# Calculated surface energy, work function and mean nearest-neighbour distance across films with (010) faces that contain bismuth

Covered here: 10 films with (010) faces that contain bismuth, each with its surface energy, work function and mean nearest-neighbour distance as calculated by PBE in VASP.

| crystal | crystal structure | film | surface energy (J/m²) | work function (eV) | mean nearest-neighbour distance (Å) |
|---|---|---|---|---|---|
| Ba2InBi(010) | Amm2 | 10.6 Å | 0.549 | 2.85 | 3.3600 |
| Al2InBi2As(010) | Cm | 6.7 Å | 0.389 | 4.52 | 2.6229 |
| BiSb(010) | P2_1/m | 13.4 Å | 0.358 | 4.06 | 2.9451 |
| BiSb3Te3Se3(010) | Cm | 6.3 Å | 0.354 | 4.72 | 2.7211 |
| PdBiSb(010) | P-1 | 10.9 Å | 0.353 | 4.28 | 2.7669 |
| AgBiS(010) | Pnma | 8.8 Å | 0.285 | 4.44 | 2.4939 |
| BiSbTe2Se(010) | Cm | 6.4 Å | 0.278 | 4.51 | 2.8192 |
| TaNbBi2(010) | Imm2 | 7.8 Å | 0.266 | 3.90 | 2.8335 |
| In2Au3Bi(010) | C2/m | 10.8 Å | 0.216 | 4.10 | 2.8950 |
| ZnBi(010) | Pbca | 12.2 Å | 0.203 | 4.06 | 2.6961 |

As a rule, though not always, the entries with a larger mean nearest-neighbour distance show a smaller work function. Consider BiSb3Te3Se3(010) and AgBiS(010). Although the mean nearest-neighbour distance of BiSb3Te3Se3(010) is larger (2.7211 Å against 2.4939 Å), its work function is larger: 4.72 eV against 4.44 eV.